Band gap and ionisation energy across a set of sheets that contain iodine

Using Quantum ESPRESSO at the PBE+D3(BJ) level, we computed the band gap and ionisation energy of 11 sheets that contain iodine. The table collects these results.

| crystal | form | band gap (eV) | ionisation energy (eV) |
|---|---|---|---|
| MgI2 | parallel, I over I | 3.545 | 6.3 |
| LaI3 | 2 layers | 3.047 | 6.7 |
| BiI3 | single layer | 2.565 | 6.5 |
| PbI2 | 2 layers | 2.444 | 6.3 |
| CdI2 | parallel, I over a deeper I | 2.337 | 6.3 |
| CdPbI4 | single layer | 2.278 | 6.1 |
| SnPb3I8 | single layer | 2.226 | 6.0 |
| AsI3 | 2 layers | 2.061 | 6.1 |
| CuI | parallel, I over I | 1.821 | 4.7 |
| AuI | single layer | 1.715 | 4.9 |
| LiAuI4 | single layer | 0.840 | 6.1 |

Crystals with a higher ionisation energy mostly have a larger band gap as well, although this is a tendency rather than a strict rule. Compare BiI3 with MgI2. Although BiI3 has the higher ionisation energy of the two (6.5 eV against 6.3 eV), its band gap of 2.565 eV is smaller than the 3.545 eV of MgI2. One more exception: the ionisation energy is higher for LiAuI4 (6.1 eV) than for SnPb3I8 (6.0 eV), but the band gap of LiAuI4, 0.840 eV, is smaller than the 2.226 eV found for SnPb3I8.